This brief collects calculated values of band gap, volume per atom and density for 9 crystals that contain titanium. All calculations were done with PBEsol+U in SIESTA 5.4.2.

```
crystal     structure  band gap (eV)  volume per atom (Å³)  density (g/cm³)
Ba2TiSnO6        P4mm           2.14                 13.59             6.56
ZrTiPb2O6        Imm2           2.53                 13.37             8.07
HfTiPb2O6        P4mm           2.11                 13.24             9.24
HfTiPb2O6         R3m           2.66                 13.14             9.31
BaMgZrTiO6      F-43m           1.51                 13.07             5.04
Ca2TiSnO6          R3           3.14                 12.88             4.42
CaHfTiPbO6    P-42_1m           2.40                 12.53             7.55
KLaTi2O6         Amm2           2.24                 12.07             5.09
CaTiO3            R3m           2.27                 11.60             3.89
```

There is no clear connection between the volume per atom and the band gap of these crystals. The band gap is largest for Ca2TiSnO6 and smallest for BaMgZrTiO6, with values of 3.14 eV and 1.51 eV. The 3 crystals that contain calcium have a mean band gap of 2.60 eV, while the others have a mean of 2.20 eV. The volume per atom of HfTiPb2O6 (R3m), 13.14 Å³, is close to the 13.07 Å³ of BaMgZrTiO6. Their values of the band gap are well apart, 2.66 eV and 1.51 eV.

Calculations of this kind do not show whether all of these crystals can be made, and some of them exist only on paper.